Volume per atom and Young's modulus of crystals that contain molybdenum

For 15 crystals that contain molybdenum, we calculated the volume per atom and Young's modulus with PET-OMAD-S+D3(BJ) in UPET 0.3.1, and the results are collected in the table below.

| crystal | structure | volume per atom (Å³) | Young's modulus (GPa) |
|---|---|---|---|
| WMo3O8 | P-6m2 | 11.195 | 144.4 |
| Mo4Te2Se5S | Pm | 19.352 | 107.6 |
| Mo4TeSe4S3 | Pm | 18.227 | 111.7 |
| W2MoTeS5 | Cm | 17.638 | 122.5 |
| WMo2Si6 | C222 | 12.832 | 364.5 |
| WMoTeSe3 | Pmn2_1 | 19.838 | 83.4 |
| W2Mo2TeSe7 | Pm | 19.298 | 116.8 |
| MoTeSe | Cm | 20.805 | 106.3 |
| WMo3S8 | Imm2 | 16.339 | 128.9 |
| Mo5Te3Se7 | Cm | 19.957 | 99.8 |
| MoTeSe | Pmma | 20.817 | 105.1 |
| W3MoO8 | P-6m2 | 11.324 | 149.2 |
| WMoTe2S2 | Cm | 19.293 | 129.2 |
| W3MoSe2S6 | Cm | 17.033 | 129.7 |
| WMoTe2SeS | Pmn2_1 | 20.258 | 102.2 |

WMo2Si6 shows the highest Young's modulus in the set, 364.5 GPa, and WMoTeSe3 the lowest, 83.4 GPa. Across the table, Young's modulus and volume per atom broadly move in opposite directions. One departure from this trend involves MoTeSe (Cm) and WMoTeSe3: although the Young's modulus of MoTeSe (Cm) is higher (106.3 GPa versus 83.4 GPa), its volume per atom, 20.805 Å³, is larger than that of WMoTeSe3, 19.838 Å³. A mean Young's modulus of 108.5 GPa is found for the 10 crystals that contain tellurium, and one of 183.3 GPa for all others.